## Results for crystals of three elements: Poisson's ratio, elastic constant C13 and Debye temperature

Here you'll find 11 crystals of three elements. For each, the Poisson's ratio, elastic constant C13 and Debye temperature were calculated with PBEsol in VASP.

```
crystal              Poisson's ratio  C13 (GPa)  elastic Debye temperature (K)
Sc2GeTe4 (I-4m2)              0.2528      12.63                         253.88
AlGaSe3 (R32)                 0.3217      43.53                         291.11
Hg2TeS (I-42d)                0.3667      44.63                         147.86
Si4GeSn (I-4m2)               0.2332      52.20                         428.89
NiAgSn2 (P-3m1)               0.3289      72.09                         258.09
MgCuP (P4/nmm)                0.2957      75.93                         443.07
ZnCdO2 (P3m1)                 0.4025      97.75                         275.93
MgTiO3 (R3c)                  0.2891      99.70                         712.68
Zn4Ga2O7 (P6_3/mmc)           0.3649     109.43                         433.45
HfTa3C4 (P4/mmm)              0.2227     137.12                         577.77
Co4Si3Ge (R3)                 0.2813     148.84                         589.52
```

At 712.68 K, the Debye temperature of MgTiO3 is the highest Debye temperature here. The lowest Debye temperature is that of Hg2TeS, at 147.86 K. On the whole, a higher Debye temperature goes along with a higher elastic constant C13 in this table. Compare AlGaSe3 with NiAgSn2. Although the Debye temperature of AlGaSe3 is higher (291.11 K against 258.09 K), its elastic constant C13 is lower, at 43.53 GPa against 72.09 GPa. Sc2GeTe4 and NiAgSn2 nearly match in Debye temperature (253.88 K and 258.09 K), while their values of elastic constant C13, 12.63 GPa and 72.09 GPa, are clearly apart.